# Computed lattice parameter c, bulk modulus and elastic constant C33 for crystals with the hcp structure

In a series of SevenNet 0.13.0 calculations with SevenNet-l3i5, the lattice parameter c, bulk modulus and elastic constant C33 were determined for 7 crystals with the hcp structure, and the table summarizes the outcome.

| crystal | c (Å) | bulk modulus (GPa) | C33 (GPa) |
|---|---|---|---|
| Y | 5.71 | 39.91 | 63.15 |
| Sc | 5.20 | 57.73 | 103.77 |
| Al | 4.77 | 74.35 | 79.67 |
| Ti | 4.62 | 118.13 | 143.37 |
| Be | 3.61 | 134.81 | 210.52 |
| Pd | 4.59 | 163.61 | 256.61 |
| Tc | 4.42 | 291.83 | 397.73 |

The calculated bulk modulus reaches its largest value for Tc, namely 291.83 GPa, and its smallest for Y, namely 39.91 GPa. A general tendency emerges from the data, in that a higher elastic constant C33 is usually found in crystals with a higher bulk modulus. One pair that departs from this trend is Al and Sc. Although the bulk modulus of Al is higher (74.35 GPa compared with 57.73 GPa), its elastic constant C33 of 79.67 GPa is lower than the 103.77 GPa found for Sc.